We report the formation energy, volume per atom and band gap of 11 crystals of space group R-3c, calculated at the PBE level with SIESTA. The mean atomic mass comes from the formula alone and needs no calculation.

| crystal | formation energy (eV/atom) | volume per atom (Å³) | mean atomic mass (u) | band gap (eV) |
|---|---|---|---|---|
| TaCu5 | 0.14 | 13.02 | 83.11 | 0.0 |
| CuAu2Sn3 | -0.06 | 22.45 | 135.60 | 0.0 |
| Zr3C | -0.45 | 19.04 | 71.42 | 0.0 |
| In2Se3 | -0.53 | 27.39 | 93.31 | 0.0 |
| Zr3S | -0.78 | 21.85 | 76.43 | 0.0 |
| Hf3O | -1.36 | 17.40 | 137.87 | 0.0 |
| ZnWO3 | -1.58 | 10.90 | 59.44 | 0.0 |
| Zr3N2 | -1.60 | 14.60 | 60.34 | 0.0 |
| Cs4PbBr6 | -1.87 | 45.35 | 110.75 | 4.0 |
| CaCO3 | -2.39 | 12.64 | 20.02 | 5.0 |
| Y2O3 | -3.62 | 14.81 | 45.16 | 4.6 |

- Crystals with a higher mean atomic mass tend to have a larger volume per atom as well.
- Hf3O and In2Se3 go against this trend: Hf3O has the higher mean atomic mass of the two (137.87 u against 93.31 u), yet its volume per atom is smaller (17.40 Å³ against 27.39 Å³).
- The 4 crystals that contain oxygen have a mean volume per atom of 13.94 Å³, compared with 23.39 Å³ for the rest.
- Among these crystals, Cs4PbBr6 has the largest volume per atom (45.35 Å³) and ZnWO3 the smallest (10.90 Å³).

Band gaps calculated with PBE are usually smaller than measured ones.